# Longitudinal speed of sound, elastic constant C44 and maximum zone-centre phonon frequency without LO shift of crystals that contain barium

This table covers 14 crystals that contain barium. For each crystal it gives the longitudinal speed of sound, elastic constant C44 and maximum zone-centre phonon frequency without LO shift. The values come from calculations with LDA, run in GPAW 26.7.0.

```
crystal,structure,longitudinal speed of sound (km/s),C44 (GPa),"max. phonon at Γ, no LO shift (cm⁻¹)"
Ba2TaSbO6,Fm-3m,5.611,47.96,801.41
Ba2TaAsO6,Fm-3m,6.023,78.69,793.02
BaPbO3,cubic perovskite,5.176,62.63,589.32
BaZrO3,cubic perovskite,6.988,92.24,491.78
BaTiO3,cubic perovskite,7.577,132.77,477.76
BaLiAs,P6_3/mmc,4.209,33.81,351.21
BaLiBi,P6_3/mmc,3.245,28.34,328.30
BaPd2P2,I4/mmm,4.937,68.30,276.43
BaNaAs,P-6m2,3.435,8.21,243.10
Ba2SnS3,P-3m1,4.374,42.45,241.96
BaMg2Bi2,P-3m1,3.375,27.46,229.04
Ba2PI,R-3m,3.388,21.64,211.26
Ba2AgAuBi2,P-6m2,3.036,25.35,136.53
BaIn3,Cu3Au type,3.248,28.33,127.13
```

No crystal in the table has a maximum zone-centre phonon frequency without LO shift above that of Ba2TaSbO6, which is 801.41 cm⁻¹. None has a maximum zone-centre phonon frequency without LO shift below that of BaIn3, which is 127.13 cm⁻¹. The table shows a tendency. The maximum zone-centre phonon frequency without LO shift mostly grows with the longitudinal speed of sound. BaTiO3 and Ba2TaSbO6 form an exception. BaTiO3 has the higher longitudinal speed of sound of the two, with 7.577 km/s against 5.611 km/s. Its maximum zone-centre phonon frequency without LO shift, however, is lower, with 477.76 cm⁻¹ against 801.41 cm⁻¹. The 5 crystals that contain oxygen have a mean maximum zone-centre phonon frequency without LO shift of 630.66 cm⁻¹. The remaining crystals have a mean of 238.33 cm⁻¹.